Calculated maximum gap near the Fermi level and maximum atomic spin moment of point defects in crystals that contain indium

The table lists the maximum gap near the Fermi level and maximum atomic spin moment of 9 point defects in crystals that contain indium. All values were calculated with HSE06 in VASP 6.6.1. We took the structures from earlier relaxations with r2SCAN.

| crystal | crystal structure | defect | max. gap near the Fermi level (eV) | max. spin moment of an atom (μB) |
|---|---|---|---|---|
| AlIn4As5 | Cm | As vacancy (site 3 of 5), cell of 29 atoms | 0.28 | 0.07 |
| In6As5P | P3m1 | As vacancy (site 4 of 5), cell of 35 atoms | 0.26 | 0.09 |
| InGaZnO4 | R3m | Hg-doped, cell of 28 atoms | 1.65 | 0.16 |
| AlGaIn2N4 | I-4 | 12.5% Cd | 1.28 | 0.18 |
| AlInAsP | P3m1 | Sn-doped, cell of 36 atoms | 1.16 | 0.19 |
| GaInS3 | R3c | Ga vacancy, cell of 39 atoms | 1.08 | 0.26 |
| Al2Ga3InN6 | Pm | Ga vacancy (site 1 of 3), cell of 23 atoms | 1.27 | 0.56 |
| In2Si2O7 | C2/m | 25% Nb | 3.82 | 0.74 |
| Al3InN4 | P-43m | Fe-doped, cell of 32 atoms | 3.49 | 4.00 |

In2Si2O7 with 25% Nb has the largest maximum gap near the Fermi level, at 3.82 eV, and the As vacancy in In6As5P the smallest, at 0.26 eV. In general, a larger maximum atomic spin moment goes with a larger maximum gap near the Fermi level, with some exceptions.

Compare the Ga vacancy in GaInS3 and Hg-doped InGaZnO4. The maximum atomic spin moment is 0.26 μB for the Ga vacancy in GaInS3 and 0.16 μB for Hg-doped InGaZnO4. The maximum gap near the Fermi level of the Ga vacancy in GaInS3, 1.08 eV, is nevertheless smaller than that of Hg-doped InGaZnO4, 1.65 eV. Averaged over the 3 crystals that contain arsenic, the maximum gap near the Fermi level is 0.57 eV. The other crystals average 2.10 eV.